The net spin moments per atom of 8 crystals of three elements appear in the table that follows. They come from calculations with HSE06, carried out in the unnamed plane-wave code. Before these calculations were made, each structure was relaxed using PBEsol. We should add that the mean atomic mass comes from the formula of each crystal rather than from the calculations.

| crystal | mean atomic mass (u) | net moment per atom (μB) |
|---|---|---|
| NiMoSi (half-Heusler) | 60.91 | 0.7 |
| LiVSe2 (R-3m) | 53.96 | 0.5 |
| VNiSi (half-Heusler) | 45.91 | 0.3 |
| Cr2FeS4 (spinel) | 41.15 | 0.3 |
| Ni2Cu2N (P4/mmm) | 51.70 | 0.2 |
| Mg3VO4 (Pm-3m) | 23.48 | 0.0 |
| Mg3MnO4 (C2/m) | 23.98 | 0.0 |
| MnAl2O4 (spinel) | 24.70 | 0.0 |

If we group together the 3 crystals that contain oxygen, their net spin moments per atom average 0.0 μB. The other crystals average 0.4 μB. Crystals with a larger net spin moment per atom tend, on the whole, to have a higher mean atomic mass as well. Compare Cr2FeS4 with Ni2Cu2N: Cr2FeS4 has the larger net spin moment per atom, 0.3 μB as against 0.2 μB, and yet its mean atomic mass (41.15 u) is lower than that of Ni2Cu2N (51.70 u).